We calculated the density and volume per atom of 7 crystals of space group Amm2 with r2SCAN+SOC as implemented in the unnamed plane-wave code, and the values are collected in the table.

| crystal | density (g/cm³) | volume per atom (Å³) |
|---|---|---|
| Hf3Ta5N8 | 14.75 | 10.9 |
| W2SiGe3 | 11.60 | 14.6 |
| WMoSi2Ge2 | 9.37 | 14.2 |
| Ta5Nb3N8 | 12.67 | 10.6 |
| TiAl4Mo | 4.56 | 15.3 |
| MgSiSnO5 | 4.69 | 11.1 |
| Ta5V3N8 | 12.29 | 9.9 |

The volume per atom was largest for TiAl4Mo (15.3 Å³) and smallest for Ta5V3N8 (9.9 Å³). In most cases, a larger volume per atom was accompanied by a lower density. An exception was Hf3Ta5N8, whose volume per atom of 10.9 Å³ exceeded the 9.9 Å³ of Ta5V3N8, while its density of 14.75 g/cm³ was higher than the 12.29 g/cm³ of Ta5V3N8. The mean atomic mass of Hf3Ta5N8 is 97.0 u, against 73.1 u for Ta5V3N8. This heavier average mass makes Hf3Ta5N8 the denser crystal even though its volume per atom is larger. The mean volume per atom was 10.5 Å³ among the 3 crystals that contain tantalum and 13.8 Å³ among those that did not.